# Elastic constant C11, lattice parameter c, shear modulus and elastic constant C44 across crystals of space group P3

This page lists the elastic constant C11, lattice parameter c, shear modulus and elastic constant C44 of 7 crystals of space group P3. I calculated all values with PET-OMAD-S in UPET 0.3.1.

\begin{tabular}{lrrrr}
\hline
crystal & C11 (GPa) & c (Å) & shear modulus (GPa) & C44 (GPa) \\
\hline
Hf4TiTa5Si6 & 298.4 & 5.25 & 77 & 58.04 \\
Hf4Ta5VSi6 & 305.2 & 5.21 & 80 & 60.72 \\
Si3Ge3N8 & 340.2 & 5.80 & 107 & 99.93 \\
Ge7Pb5 & 63.4 & 7.28 & 17 & 15.78 \\
Hf4Ta5NbSi6 & 301.6 & 5.28 & 77 & 56.87 \\
Si5Ge7 & 136.1 & 6.47 & 45 & 39.00 \\
Hf4Ta5MoSi6 & 309.8 & 5.25 & 80 & 58.76 \\
\hline
\end{tabular}

- Elastic constant C11 ranges from 63.4 GPa for Ge7Pb5 up to 340.2 GPa for Si3Ge3N8.
- Where the elastic constant C11 is higher, the shear modulus is usually higher too.
- For the crystals that contain germanium, 3 in all, the elastic constant C11 averages 179.9 GPa. For the remaining ones it averages 303.8 GPa.